The table below holds calculated values of formation energy and mean nearest-neighbour distance for 9 crystals that contain oxygen. All of them come from MACE-MPA-0 runs in MACE.

| crystal | structure | formation energy (eV/atom) | mean nearest-neighbour distance (Å) |
|---|---|---|---|
| LaCuSO | P4/nmm | -2.131 | 2.40 |
| Pb3O4 | P4_2/mbc | -1.202 | 2.22 |
| LaTaN2O | Fmmm | -2.044 | 2.15 |
| SbO2 | I4_1/amd | -1.345 | 2.15 |
| Mg5ZnO6 | C2/m | -2.601 | 2.12 |
| Li2ZrO3 | C2/c | -2.826 | 2.11 |
| ZnAlInO4 | R3m | -2.183 | 1.97 |
| ZrSi3O8 | Immm | -2.795 | 1.82 |
| BaTiB2O6 | R-3 | -2.971 | 1.58 |

- A larger mean nearest-neighbour distance tends to go with a higher formation energy.
- LaCuSO breaks the pattern relative to SbO2. Its mean nearest-neighbour distance is larger (2.40 Å against 2.15 Å), and still its formation energy is lower (-2.131 eV/atom against -1.345 eV/atom).
- Nearly equal mean nearest-neighbour distances, 2.15 Å for SbO2 and 2.12 Å for Mg5ZnO6, come with formation energies that differ clearly, -1.345 eV/atom and -2.601 eV/atom.
- Of all entries, Pb3O4 reaches the highest formation energy (-1.202 eV/atom), while BaTiB2O6 stays at the lowest (-2.971 eV/atom).